Gap between filled and empty levels and maximum atomic spin moment of point defects in crystals that contain carbon

I ran PBE0 calculations in VASP for 7 point defects in crystals that contain carbon, and the table collects the resulting gap between filled and empty levels and maximum atomic spin moment. For the structures themselves, a relaxation with PBEsol was done first, and these calculations start from it.

| crystal | crystal structure | defect | gap between filled and empty levels (eV) | max. spin moment of an atom (μB) |
|---|---|---|---|---|
| ZrSiC2 | P6_3mc | Lu-doped, +1% biaxial strain in the (0001) plane, cell of 32 atoms | 0.00 | 0.10 |
| SiPbC2 | P3m1 | Si vacancy (site 2 of 3), cell of 35 atoms | 0.00 | 0.01 |
| MgAl2C2 | P-3m1 | Sn-doped, cell of 30 atoms | 0.00 | 0.11 |
| Na2PdC2 | P-3m1 | Pd-on-Na antisite, −2% biaxial strain in the (0001) plane, cell of 30 atoms | 1.15 | 0.49 |
| SnC3O8 | C2 | Al-doped, cell of 24 atoms | 1.36 | 0.31 |
| SiC | wurtzite | 25% Sb, −0.75% biaxial strain in the (0001) plane | 1.55 | 0.35 |
| TiSi3C4 | Pmm2 | Si vacancy (site 2 of 2), cell of 31 atoms | 1.88 | 0.38 |

If you compare gaps between filled and empty levels and maximum atomic spin moments, the crystals with the larger gaps between filled and empty levels mostly also have the larger maximum atomic spin moments. The trend does not hold everywhere. SiC with 25% Sb has a larger gap between filled and empty levels than the Pd-on-Na antisite in Na2PdC2 (1.55 eV vs. 1.15 eV), and still its maximum atomic spin moment (0.35 μB) is smaller than that of the Pd-on-Na antisite in Na2PdC2 (0.49 μB). The largest maximum atomic spin moment in the table belongs to the Pd-on-Na antisite in Na2PdC2 (0.49 μB), and the smallest to the Si vacancy in SiPbC2 (0.01 μB).